We look at 11 hydrogen interstitials in this table. The columns hold the defect formation energy and maximum gap near the Fermi level. Every value was calculated with VASP using PBEsol.

| crystal | crystal structure | defect | defect formation energy (eV) | max. gap near the Fermi level (eV) |
|---|---|---|---|---|
| Al7GaN8 | Pmm2 | H interstitial, cell of 33 atoms | 2.88 | 3.091 |
| MgGeN2 | R-3m | H interstitial, cell of 29 atoms | 2.60 | 2.160 |
| RbF | rock salt | H interstitial, cell of 33 atoms | 2.59 | 2.786 |
| Ga6AsP5 | P3m1 | H interstitial, cell of 49 atoms | 1.84 | 0.702 |
| Al3As2P | I-4m2 | H interstitial, cell of 31 atoms | 1.78 | 1.026 |
| MgZnO2 | P3m1 | H interstitial, −1.5% biaxial strain in the (0001) plane, cell of 37 atoms | 1.64 | 1.642 |
| Cs2AgBiF6 | Fm-3m | H interstitial, cell of 31 atoms | 1.57 | 1.290 |
| Al3InSb4 | P-43m | H interstitial, cell of 33 atoms | 1.18 | 0.719 |
| AlGaIn2O6 | R3 | H interstitial, cell of 41 atoms | 1.17 | 2.009 |
| VAlC2 | R3m | H interstitial, cell of 29 atoms | 0.15 | 0.923 |
| BaPbO3 | Imma | H interstitial, cell of 31 atoms | -0.98 | 0.227 |

Now compare defect formation energy and maximum gap near the Fermi level. Crystals with a higher defect formation energy mostly have a larger maximum gap near the Fermi level as well. This is a tendency, not a strict rule. The trend does not hold for every pair. Compare the H interstitial in Ga6AsP5 with the H interstitial in AlGaIn2O6. The defect formation energy of the H interstitial in Ga6AsP5 is 1.84 eV, that of the H interstitial in AlGaIn2O6 is 1.17 eV. But the maximum gap near the Fermi level of the H interstitial in Ga6AsP5 is smaller, at 0.702 eV against 2.009 eV. Look at one pair: the H interstitial in Al3InSb4 and the H interstitial in AlGaIn2O6. The defect formation energy hardly differs (1.18 eV, 1.17 eV). The maximum gap near the Fermi level differs a good deal (0.719 eV, 2.009 eV). In this set, the H interstitial in Al7GaN8 has the largest maximum gap near the Fermi level: 3.091 eV. The H interstitial in BaPbO3 lies at the other end, with 0.227 eV.

We treat neutral defects only. Their energies assume the atoms come from, or go to, the pure elements.